Calculated change in volume per atom and distance to the site's neighbours of point defects in crystals that contain silicon

The table below lists the change in volume per atom and distance to the site's neighbours of 10 point defects in crystals that contain silicon, all calculated with LDA in GPAW.

| crystal | crystal structure | defect | change in volume (%) | mean distance to neighbours (Å) |
|---|---|---|---|---|
| Si5Ge6Sn | P3m1 | 16.7% C | -8.82 | 2.17 |
| SiC | P6_3mc | 16.7% Ge | 11.10 | 2.39 |
| SiGe2Sn | P-4m2 | 25% Sb | 1.02 | 2.65 |
| Ti3PdSi4 | Pm | 25% Bi | 13.30 | 2.87 |
| SiGe | P3m1 | As-doped, cell of 36 atoms | 0.19 | 2.41 |
| Si4Ge5Sn | I-4 | 25% B | -8.25 | 2.08 |
| Si2GeSn | Pmma | 25% As | -2.05 | 2.56 |
| SiGe3 | P-6m2 | 25% Sb | 4.95 | 2.66 |
| Si5Ge3 | Cm | B-doped, cell of 32 atoms | -2.89 | 2.09 |
| W2MoSi6 | C222 | Ta-doped, cell of 36 atoms | 0.61 | 2.61 |

Where the distance to the site's neighbours is larger, the change in volume per atom is usually larger too. Take Ta-doped W2MoSi6 (distance to the site's neighbours 2.61 Å, change in volume per atom 0.61 %) and SiC with 16.7% Ge (distance to the site's neighbours 2.39 Å, change in volume per atom 11.10 %). The first has the larger distance to the site's neighbours, but its change in volume per atom is smaller, which goes against the trend. For the 7 entries that contain germanium, the mean distance to the site's neighbours comes to 2.37 Å. For all other entries it is 2.62 Å. SiC with 16.7% Ge and As-doped SiGe have nearly the same distance to the site's neighbours, 2.39 Å and 2.41 Å, but clearly different values of the change in volume per atom, 11.10 % and 0.19 %.